**Calculated effective hole mass and minimum direct gap of crystals of three elements**

Values of effective hole mass and minimum direct gap were computed with r2SCAN in Quantum ESPRESSO 7.5 for 12 crystals of three elements. They are listed below. The geometries were taken from earlier relaxations with PBE. Values of the mean atomic mass follow from the composition and were not obtained from the calculations.

| crystal | mean atomic mass (u) | hole mass (mₑ) | minimum direct gap (eV) |
|---|---|---|---|
| B2PN (P3m1) | 17 | 0.309 | 0.9 |
| TiSiO4 (Cmmm) | 23 | 1.809 | 1.6 |
| KClO3 (R3m) | 25 | 3.648 | 5.7 |
| ZrTi3O8 (P1) | 30 | 1.605 | 3.1 |
| KBrO3 (R3m) | 33 | 1.807 | 4.2 |
| Na3IO (Pm-3m) | 42 | 1.526 | 2.6 |
| KIO3 (R3m) | 43 | 0.751 | 2.9 |
| ZrTiS4 (P4/nbm) | 45 | 1.323 | 0.6 |
| ZrSO (P4/nmm) | 46 | 0.492 | 1.2 |
| LiTaO3 (R-3) | 47 | 1.808 | 4.6 |
| KTaO3 (R-3) | 54 | 2.318 | 4.7 |
| Zr3HfS8 (P-4m2) | 59 | 0.426 | 1.2 |

Crystals with a larger minimum direct gap mostly also have a larger effective hole mass. The trend is broken by ZrTi3O8 and TiSiO4. With 3.1 eV, ZrTi3O8 has a larger minimum direct gap than TiSiO4 with 1.6 eV, but the effective hole mass of ZrTi3O8 (1.605 mₑ) is smaller than that of TiSiO4 (1.809 mₑ). The mean effective hole mass is 1.752 mₑ for the 9 crystals that contain oxygen and 0.686 mₑ for all other crystals in the table. The effective hole mass decreases steadily along KClO3 3.648 mₑ, KBrO3 1.807 mₑ, KIO3 0.751 mₑ, in which a single element is replaced by the heavier members of its group. The effective hole mass is largest for KClO3 (3.648 mₑ) and smallest for B2PN (0.309 mₑ).